### Results for antimony-doped crystals that contain selenium: substitution energy and distance to the site's neighbours

Using UPET 0.3.1 at the PET-OMat-S level, I obtained the substitution energy and distance to the site's neighbours of 16 antimony-doped crystals that contain selenium, as listed below.

```
crystal,crystal structure,defect,substitution energy (eV),mean distance to neighbours (Å)
MgSe,zinc blende,"Sb-doped, cell of 54 atoms",3.61,2.802
NaPt2Se3,P6_3mc,"Sb-doped, cell of 24 atoms",0.84,2.630
ZrTiSe4,–,"Sb-doped, sheet, cell of 36 atoms",2.09,2.895
PbSe,rock salt,"Sb-doped, cell of 32 atoms",1.00,3.019
Si3Se2O4,C2,"Sb-doped, cell of 27 atoms",2.52,1.987
Cd3Hg2Te3Se2,R3m,"Sb-doped, cell of 30 atoms",1.50,2.779
ZnCdTeSe,R3m,"Sb-doped, cell of 28 atoms",2.13,2.953
CdSe,wurtzite,"Sb-doped, cell of 36 atoms",1.91,2.808
ZnSe,wurtzite,"Sb-doped, +2% biaxial strain in the (0001) plane, cell of 36 atoms",2.08,2.565
Cu2GeSe2S,Imm2,"Sb-doped, cell of 30 atoms",0.29,2.670
Ge2Sn4Te3Se3,Pm,"Sb-doped, cell of 24 atoms",0.68,3.035
ZrSeS,–,"Sb-doped, sheet, cell of 36 atoms",2.92,2.927
Cd4TeSe3,P3m1,"Sb-doped, cell of 32 atoms",1.69,2.937
Cd2SeS,R3m,"Sb-doped, cell of 28 atoms",2.20,2.756
Sn3Te2Se,P-3m1,"Sb-doped, cell of 24 atoms",1.04,3.079
Pb4Se3S,R-3m,"Sb-doped, cell of 32 atoms",1.76,3.117
```

Knowing the substitution energy of a crystal in this table tells me little about its distance to the site's neighbours. For these neutral defects, the energies assume that atoms are exchanged with the pure elements.